# Table of lattice parameter a and formation energy, crystals of space group P4/mmm

This table covers 8 crystals of space group P4/mmm. The columns give lattice parameter a and formation energy, calculated with MS-B86bl in VASP.

| crystal | a (Å) | formation energy (eV/atom) |
|---|---|---|
| AlInSe2 | 4.03 | -0.2907 |
| BaSrO2 | 3.83 | -2.5070 |
| SrCaO2 | 3.58 | -2.6866 |
| SrCdO2 | 3.55 | -1.7205 |
| SrMgO2 | 3.45 | -2.2599 |
| TaNb2Mo3 | 3.21 | -0.1545 |
| Ti2TaMo3 | 3.18 | -0.0626 |
| TaW2Mo3 | 3.17 | -0.1016 |

Ti2TaMo3 has the highest formation energy in the table, -0.0626 eV/atom. The lowest formation energy belongs to SrCaO2, with -2.6866 eV/atom. Where the formation energy is higher, the lattice parameter a is mostly smaller. AlInSe2 and SrCaO2 break the trend. The formation energy is higher for AlInSe2 (-0.2907 eV/atom) than for SrCaO2 (-2.6866 eV/atom). The lattice parameter a is larger for AlInSe2 (4.03 Å) than for SrCaO2 (3.58 Å). Split the table by whether the crystals contain oxygen. The 4 that do have a mean formation energy of -2.2935 eV/atom. The others have a mean of -0.1524 eV/atom.